Calculations with the unnamed plane-wave code at the PBE level supply the volumes per atom of the 9 crystals that contain magnesium assembled in the table. The column of mean atomic masses derives from the formulas and not from the calculations.

```
crystal   structure  mean atomic mass (u)  volume per atom (Å³)
Mg7Se          P4mm                    31                  23.6
Mg3S2O       P4/mmm                    26                  21.9
MgCd3Se4       R-3m                    85                  21.8
Mg3IrSn2     P4/mmm                    84                  21.1
Mg8H          I-4m2                    22                  20.9
Mg3O         P4/mmm                    22                  17.5
Mg2B3      P4_2/mcm                    16                  14.1
MgF2           Pa-3                    21                  10.5
MgB5            R3m                    13                   8.2
```

At one end of the range of volumes per atom stands Mg7Se with 23.6 Å³, at the other MgB5 with 8.2 Å³. The data suggest that the volume per atom is generally larger in crystals whose mean atomic mass is higher. A counterexample is provided by MgCd3Se4, whose mean atomic mass is higher than that of Mg7Se (85 u against 31 u) while its volume per atom is smaller (21.8 Å³ against 23.6 Å³). Another case runs against the tendency. Although the mean atomic mass of Mg3IrSn2 (84 u) is higher than that of Mg3S2O (26 u), its volume per atom, at 21.1 Å³, is smaller than the 21.9 Å³ found for Mg3S2O.